## Calculated volume per atom and formation energy of crystals that contain arsenic

Calculations with PBEsol in the unnamed plane-wave code yielded the volume per atom and formation energy of 10 crystals that contain arsenic, which are listed below. The mean atomic mass is not a calculated quantity but follows directly from the chemical formula.

```
crystal              volume per atom (Å³)  mean atomic mass (u)  formation energy (eV/atom)
Al4As2PN (R3m)                      18.89                  37.8                     -0.4352
Sc3B5As4P4 (Pm)                     15.62                  38.3                     -0.3437
Zn2AsF (R3m)                        16.20                  56.2                     -0.6520
Al10GaInAs12 (Amm2)                 23.21                  56.4                     -0.4007
In2B2SbAsN2 (R3m)                   15.92                  59.5                     -0.0002
Ga4SbAsP2 (R3m)                     22.74                  67.2                     -0.2580
Ga7SbAs6 (R3m)                      23.50                  75.7                     -0.2661
ZnCdSn2As2P2 (P1)                   24.98                  78.4                     -0.1231
Ga2In4Sb5As (P3m1)                  31.48                 106.9                     -0.0817
LaAs (rock salt)                    28.51                 106.9                     -1.5367
```

Of all entries, Ga2In4Sb5As shows the largest volume per atom, 31.48 Å³, and Sc3B5As4P4 the smallest, 15.62 Å³. The data suggest that the mean atomic mass is generally higher in crystals whose volume per atom is larger.

Not all crystals follow this pattern. The volume per atom is larger for Al4As2PN (18.89 Å³) than for In2B2SbAsN2 (15.92 Å³), whereas the mean atomic mass of Al4As2PN (37.8 u) is lower than that of In2B2SbAsN2 (59.5 u). The mean volume per atom is 25.23 Å³ for the 4 crystals that contain gallium and 20.02 Å³ for the rest of the set.